# Point defects in crystals that contain gallium: change in volume per atom, maximum gap near the Fermi level and distance to the site's neighbours

The table below holds the change in volume per atom, maximum gap near the Fermi level and distance to the site's neighbours for 9 point defects in crystals that contain gallium. All values are computed with PBEsol in GPAW.

```
crystal      crystal structure                                           defect  change in volume (%)  max. gap near the Fermi level (eV)  mean distance to neighbours (Å)
AlGa4As5                   I-4                       Pb-doped, cell of 40 atoms                  2.48                               0.322                           2.7071
Ga3InP4                  P-43m                                           25% Si                  2.00                               0.589                           2.4451
Ga3AlAs4                 P-4m2  8.33% Sn, +1% biaxial strain in the (001) plane                  1.45                               0.502                           2.6293
AlGa2As3                  Imm2                       Hg-doped, cell of 30 atoms                  1.16                               0.652                           2.5940
MgGa2SnAs4               I-42m                       Hg-doped, cell of 40 atoms                  0.88                               0.239                           2.6223
AlGaIn2Sb4               I-42m                       Mg-doped, cell of 32 atoms                  0.80                               0.200                           2.7582
Al2Ga5As7                  R3m                       Zn-doped, cell of 42 atoms                 -0.28                               0.504                           2.4294
Al2GaAs3                  Imm2                                           25% Si                 -0.66                               0.844                           2.4112
Al2Ga2SbAs3               Pmm2                       Ge-doped, cell of 32 atoms                 -1.30                               0.309                           2.4471
```

The distance to the site's neighbours is largest for Mg-doped AlGaIn2Sb4, at 2.7582 Å, and smallest for Al2GaAs3 with 25% Si, at 2.4112 Å. Crystals with a larger maximum gap near the Fermi level mostly have a smaller distance to the site's neighbours. Compare Pb-doped AlGa4As5 with Hg-doped MgGa2SnAs4. With 0.322 eV against 0.239 eV, Pb-doped AlGa4As5 has a larger maximum gap near the Fermi level, yet its distance to the site's neighbours of 2.7071 Å is larger than the 2.6223 Å of Hg-doped MgGa2SnAs4.